Formation energies across a set of crystals of space group Immm

These 12 crystals of space group Immm are listed with their formation energies, which we calculated with PBEsol in VASP 6.6.1. No calculation is needed for the mean atomic mass, since the formula fixes it.

| crystal | formation energy (eV/atom) | mean atomic mass (u) |
|---|---|---|
| Mg3Hg2O5 | −1.72 | 55 |
| Ti2VCN2 | −1.42 | 31 |
| ZrV4N5 | −1.28 | 37 |
| NbPSe | −0.82 | 68 |
| Sr3Zn4Sb4 | −0.48 | 92 |
| NiPt2Si6 | −0.47 | 69 |
| Zn2SnSe3 | −0.39 | 81 |
| Ge5Se4S | −0.24 | 71 |
| HgPb2Te3 | −0.23 | 166 |
| Ge2SnTeSe2 | −0.21 | 92 |
| Au4Pt | 0.02 | 197 |
| Zn3Tl | 0.23 | 100 |

A higher formation energy usually comes with a higher mean atomic mass here, with some exceptions. The trend fails for Ge5Se4S and Sr3Zn4Sb4. Ge5Se4S leads in formation energy, −0.24 eV/atom to −0.48 eV/atom, and yet its mean atomic mass of 71 u is lower than the 92 u of Sr3Zn4Sb4. Zn3Tl has the highest formation energy in the table, 0.23 eV/atom, while Mg3Hg2O5 has the lowest, −1.72 eV/atom.